This table gives the minimum direct gaps for 13 crystals of two elements. The values come from calculations with PBE+D3(BJ), done in Quantum ESPRESSO 7.5. The crystal structures had been relaxed with PBEsol before these calculations. The mean atomic mass is not a result of the calculations. It follows from the formula.

| crystal | minimum direct gap (eV) | mean atomic mass (u) |
|---|---|---|
| CdSe (zinc blende) | 0.59 | 95.69 |
| Al4C3 (R-3m) | 2.02 | 20.57 |
| Cs2O (R-3m) | 1.56 | 93.94 |
| SiO2 (P6_222) | 5.83 | 20.03 |
| InP (zinc blende) | 0.64 | 72.90 |
| SnO2 (P1) | 2.42 | 50.24 |
| Si3C5 (P-43m) | 1.40 | 18.04 |
| Ge3C5 (P-43m) | 1.70 | 34.74 |
| CdTe (zinc blende) | 0.78 | 120.00 |
| SiO2 (rutile) | 5.41 | 20.03 |
| Sb2O3 (P-42_1c) | 1.83 | 58.30 |
| Al2Te3 (Cc) | 1.35 | 87.35 |
| RbH (rock salt) | 2.89 | 43.24 |

In most cases, a higher mean atomic mass goes with a smaller minimum direct gap. SnO2 and Si3C5 go against this tendency. The mean atomic mass of SnO2 is higher, 50.24 u against 18.04 u. Yet its minimum direct gap is larger, 2.42 eV against 1.40 eV.